For 11 crystals that contain selenium, formation energy and band gap were calculated with LDA in GPAW and are given in the table. The mean atomic mass was not calculated but followed from the formula.

```
crystal              formation energy (eV/atom)  band gap (eV)  mean atomic mass (u)
GeBi2Te2Se2 (I-4m2)                      −0.110          0.000                129.10
LuCoTeSe (P3m1)                          −0.815          0.000                110.12
TaNbW2Se8 (Cmmm)                         −0.421          0.000                106.11
Sn3TeSeS (P3m1)                          −0.399          0.000                 99.13
GaInSe2 (I4/mcm)                         −0.458          0.000                 85.62
HfNbV2Se8 (P2/m)                         −0.767          0.000                 83.75
MgCdSe2 (I-42d)                          −0.889          1.467                 73.66
GaCuSe2 (I-42d)                          −0.463          0.156                 72.80
Zn4TeSeS2 (P3m1)                         −0.667          0.354                 66.53
ZrSiSe (P4/nmm)                          −1.211          0.000                 66.09
MgZnSe2 (P6_3mc)                         −0.933          1.571                 61.91
```

Of the crystals listed, GeBi2Te2Se2 had the highest formation energy, −0.110 eV/atom, and ZrSiSe the lowest formation energy, −1.211 eV/atom. A tendency showed between mean atomic mass and formation energy: the two mostly rose together. Against this tendency, LuCoTeSe had a higher mean atomic mass than GaInSe2 (110.12 u and 85.62 u) but a lower formation energy (−0.815 eV/atom and −0.458 eV/atom). The mean atomic mass was almost equal for Zn4TeSeS2 and ZrSiSe, at 66.53 u and 66.09 u, while the formation energy differed clearly, at −0.667 eV/atom and −1.211 eV/atom.